**Phosphorus-doped crystals: maximum atomic spin moment and gap between filled and empty levels**

Below are 7 phosphorus-doped crystals. For each, the table gives maximum atomic spin moment and gap between filled and empty levels as calculated with r2SCAN in GPAW 26.7.0.

```json
[
  {"crystal": "HfSn3S8", "crystal structure": "R-3m", "defect": "P-doped, cell of 48 atoms", "max. spin moment of an atom (μB)": 0.258, "gap between filled and empty levels (eV)": 0.7},
  {"crystal": "C", "crystal structure": "–", "defect": "P-doped, sheet, cell of 32 atoms", "max. spin moment of an atom (μB)": 0.075, "gap between filled and empty levels (eV)": 0.5},
  {"crystal": "SnS2", "crystal structure": "Fd-3m", "defect": "P-doped, cell of 24 atoms", "max. spin moment of an atom (μB)": 0.267, "gap between filled and empty levels (eV)": 0.5},
  {"crystal": "Sn2SeS3", "crystal structure": "Imm2", "defect": "P-doped, cell of 24 atoms", "max. spin moment of an atom (μB)": 0.267, "gap between filled and empty levels (eV)": 0.4},
  {"crystal": "ZrSn3S8", "crystal structure": "R-3m", "defect": "P-doped, cell of 24 atoms", "max. spin moment of an atom (μB)": 0.254, "gap between filled and empty levels (eV)": 0.4},
  {"crystal": "CrSi2", "crystal structure": "P6_422", "defect": "P-doped, cell of 27 atoms", "max. spin moment of an atom (μB)": 0.607, "gap between filled and empty levels (eV)": 0.1},
  {"crystal": "CsLi3S2", "crystal structure": "P-3m1", "defect": "P-doped, cell of 36 atoms", "max. spin moment of an atom (μB)": 0.285, "gap between filled and empty levels (eV)": 0.0}
]
```

The maximum atomic spin moment of P-doped CrSi2 is 0.607 μB, the largest here. The maximum atomic spin moment of P-doped C is 0.075 μB, the smallest here. Gap between filled and empty levels and maximum atomic spin moment tend to move in opposite directions. Where the gap between filled and empty levels is larger, the maximum atomic spin moment is mostly smaller. An example that breaks the trend is P-doped SnS2, whose gap between filled and empty levels of 0.5 eV is larger than the 0.4 eV of P-doped ZrSn3S8, but whose maximum atomic spin moment of 0.267 μB is larger than the 0.254 μB of P-doped ZrSn3S8.